# Calculated substitution energy and density of states near the Fermi level of bismuth-doped crystals

Below, 11 bismuth-doped crystals are listed together with their substitution energy and density of states near the Fermi level, which were obtained from PBEsol calculations in VASP 6.6.1.

```
crystal      crystal structure                             defect  substitution energy (eV)  DOS within 0.4 eV of the Fermi level (states/eV per atom)
La3Si2                  P4/mbm         Bi-doped, cell of 30 atoms                     −0.22                                                      0.977
TiMo3N4                  P-6m2         Bi-doped, cell of 32 atoms                      5.90                                                      0.424
Cu2GeS3                   Imm2         Bi-doped, cell of 30 atoms                      0.74                                                      0.280
Zr2Hf2CN3                  R3m         Bi-doped, cell of 32 atoms                      7.07                                                      0.275
Zn                         fcc         Bi-doped, cell of 27 atoms                      1.25                                                      0.272
Ba2SrPt3Sb3                R32         Bi-doped, cell of 36 atoms                      0.61                                                      0.553
Ta3WN4                   P-6m2         Bi-doped, cell of 32 atoms                      6.59                                                      0.259
Hf3Te2Se2S2                  –  Bi-doped, sheet, cell of 27 atoms                      1.65                                                      0.234
RhIr3O8                   Cmmm         Bi-doped, cell of 24 atoms                      0.63                                                      0.501
Si7Ge3Sn2                 P3m1         Bi-doped, cell of 36 atoms                      1.03                                                      0.203
Zr2Hf2C3N                 R-3m         Bi-doped, cell of 32 atoms                      6.85                                                      0.143
```

Of all entries, Bi-doped La3Si2 has the highest density of states near the Fermi level, at 0.977 states/eV per atom, while Bi-doped Zr2Hf2C3N has the lowest, at 0.143 states/eV per atom. Crystals with a higher density of states near the Fermi level tend to have a lower substitution energy.

This tendency is not followed by Bi-doped Zr2Hf2CN3 and Bi-doped Si7Ge3Sn2. Although Bi-doped Zr2Hf2CN3 has the higher density of states near the Fermi level (0.275 states/eV per atom, compared with 0.203 states/eV per atom for Bi-doped Si7Ge3Sn2), its substitution energy of 7.07 eV is higher than the 1.03 eV of Bi-doped Si7Ge3Sn2. Bi-doped TiMo3N4 and Bi-doped Zn also depart from the tendency. Although a higher density of states near the Fermi level is obtained for Bi-doped TiMo3N4 (0.424 states/eV per atom, compared with 0.272 states/eV per atom for Bi-doped Zn), its substitution energy of 5.90 eV is higher than the 1.25 eV found for Bi-doped Zn. Among the crystals, 3 contain hafnium. Their mean density of states near the Fermi level is 0.217 states/eV per atom, against 0.434 states/eV per atom for the remainder. The density of states near the Fermi level of Bi-doped Cu2GeS3, 0.280 states/eV per atom, is close to that of Bi-doped Zr2Hf2CN3, 0.275 states/eV per atom. The substitution energy, however, is 0.74 eV for Bi-doped Cu2GeS3 and 7.07 eV for Bi-doped Zr2Hf2CN3.